Nitrogen vacancies: outward shift of the neighbours, maximum shift of a host atom and defect formation energy

Using SevenNet 0.13.0 with SevenNet-l3i5, the outward shift of the neighbours, maximum shift of a host atom and defect formation energy were calculated for 11 nitrogen vacancies, and the results are collected in the table below.

| crystal | crystal structure | defect | mean outward shift of neighbours (Å) | max. shift of a host atom (Å) | defect formation energy (eV) |
|---|---|---|---|---|---|
| Ga3In2N5 | R3m | N vacancy (site 1 of 5), cell of 29 atoms | -0.13 | 0.19 | 1.26 |
| Ge2SiN4 | Cc | N vacancy (site 4 of 4), cell of 27 atoms | -0.19 | 0.20 | 1.48 |
| ScAlIn3N5 | R3m | N vacancy (site 2 of 5), cell of 29 atoms | -0.11 | 0.15 | 1.70 |
| Ge3N4 | I-43d | N vacancy, cell of 27 atoms | -0.15 | 0.15 | 1.74 |
| YSc4InN6 | Cmmm | N vacancy (site 2 of 4), cell of 23 atoms | 0.02 | 0.12 | 1.84 |
| Hf2TiNb3N6 | P3m1 | N vacancy (site 3 of 6), cell of 47 atoms | -0.02 | 0.07 | 2.10 |
| Sc3Al2N5 | R-3m | N vacancy (site 3 of 3), cell of 39 atoms | 0.12 | 0.16 | 3.60 |
| Al2GaN3 | P3m1 | N vacancy (next to 1 Al and 3 Ga), cell of 23 atoms | -0.13 | 0.19 | 4.43 |
| ScAl3N4 | Pm-3m | N vacancy (next to 6 Al), cell of 31 atoms | 0.01 | 0.01 | 4.87 |
| Ti2N | I4_1/amd | N vacancy, cell of 29 atoms | 0.04 | 0.06 | 4.92 |
| AlBN2 | Cm | N vacancy (site 3 of 4), −0.5% biaxial strain in the (001) plane, cell of 31 atoms | 0.13 | 0.72 | 5.26 |

As a rough trend, the outward shift of the neighbours is larger for crystals whose defect formation energy is higher. An exception is the N vacancy in Al2GaN3: its defect formation energy is higher than that of the N vacancy in YSc4InN6 (4.43 eV against 1.84 eV), yet its outward shift of the neighbours is smaller (-0.13 Å against 0.02 Å). The largest outward shift of the neighbours is found for the N vacancy in AlBN2 and the smallest for the N vacancy in Ge2SiN4, with values of 0.13 Å and -0.19 Å. The defects are neutral, and their energies are given for atoms exchanged with the pure elements.